### Table of density, lattice parameter a and bulk modulus for crystals of space group P4/nmm that contain germanium

For 7 crystals of space group P4/nmm that contain germanium, the density, lattice parameter a and bulk modulus given here were calculated with PBEsol, using the unnamed plane-wave code.

| crystal | density (g/cm³) | a (Å) | bulk modulus (GPa) |
|---|---|---|---|
| WSiGe | 11.14 | 3.252 | 208 |
| NiPd2IrGe2 | 11.71 | 3.716 | 189 |
| TaRuGe | 12.57 | 3.853 | 202 |
| ZrPtGe2 | 10.56 | 3.864 | 143 |
| NiSiGe | 6.25 | 3.918 | 140 |
| ThCu2Ge2 | 9.77 | 4.184 | 129 |
| ThPt2Ge2 | 13.64 | 4.353 | 165 |

The lattice parameter a and the bulk modulus tend to move in opposite directions: a larger lattice parameter a usually comes with a lower bulk modulus. For ThPt2Ge2 (lattice parameter a 4.353 Å, bulk modulus 165 GPa) and NiSiGe (lattice parameter a 3.918 Å, bulk modulus 140 GPa), the tendency fails: the larger lattice parameter a belongs to ThPt2Ge2, yet its bulk modulus is higher. At 4.353 Å, the lattice parameter a of ThPt2Ge2 is the largest listed here. The smallest value, 3.252 Å, is that of WSiGe.